Minimum direct gaps of crystals that contain gallium

I calculated the minimum direct gaps of 9 crystals that contain gallium with HSE06@PBE. The program used was GPAW 26.7.0. The results are collected in the table. Before these calculations, all structures were relaxed with r2SCAN. The calculations did not produce the mean atomic mass. It was worked out from the formula. We should keep one limit in mind. These calculations cannot tell whether each crystal can actually be made. Some are only known on paper.

```
crystal            mean atomic mass (u)  minimum direct gap (eV)
AlGa2As3 (Cm)                        65                    1.520
AlGa2As3 (P3m1)                      65                    1.560
GaAlAs2 (Cm)                         62                    1.693
GaInSeS (Pmn2_1)                     74                    2.304
Mg2GaIn3O8 (R-3m)                    42                    3.538
YAlGa2N4 (I-4)                       39                    3.707
Al2Ga2GeO8 (C2/m)                    30                    5.067
LuGaO3 (Pnma)                        59                    5.549
Al2Ga2SiO8 (C2/m)                    27                    5.582
```

In most cases, a higher mean atomic mass goes with a smaller minimum direct gap. The trend does not hold for LuGaO3 and YAlGa2N4. LuGaO3 has a mean atomic mass of 59 u, while YAlGa2N4 has 39 u. However, LuGaO3 has a minimum direct gap of 5.549 eV, which is larger than the 3.707 eV of YAlGa2N4.